The table below lists the band gap and effective electron mass of 10 crystals that contain yttrium. All values were calculated with PBEsol in VASP 6.6.1.

| crystal | band gap (eV) | electron mass (mₑ) |
|---|---|---|
| YScSi2O7 (C2/c) | 4.50 | 2.485 |
| YSc2AlO6 (R3) | 4.39 | 1.638 |
| LaYSc2O6 (Cm) | 3.25 | 1.382 |
| Y2O3 (Ia-3) | 4.11 | 0.518 |
| KYHf2O6 (P4/mmm) | 3.02 | 0.505 |
| Y2ScAlGa4N8 (C2/m) | 1.31 | 0.498 |
| YAlSi2O7 (C2) | 4.83 | 0.482 |
| YAl2GaO6 (R32) | 2.67 | 0.359 |
| Y4S3O3 (P2/m) | 0.66 | 0.333 |
| YInN2 (Cm) | 1.17 | 0.165 |

The effective electron mass ranges from 0.165 mₑ for YInN2 to 2.485 mₑ for YScSi2O7. As a general tendency, the band gap and the effective electron mass rise together: crystals whose band gap is larger usually have a larger effective electron mass. This does not hold for YAlSi2O7 and LaYSc2O6. Although YAlSi2O7 has the larger band gap of the two (4.83 eV against 3.25 eV), its effective electron mass is smaller, at 0.482 mₑ against 1.382 mₑ. Band gaps calculated with PBEsol are usually smaller than measured ones. Not every crystal considered here is necessarily one that can be made, and calculations like these do not settle the question. Some exist only on paper.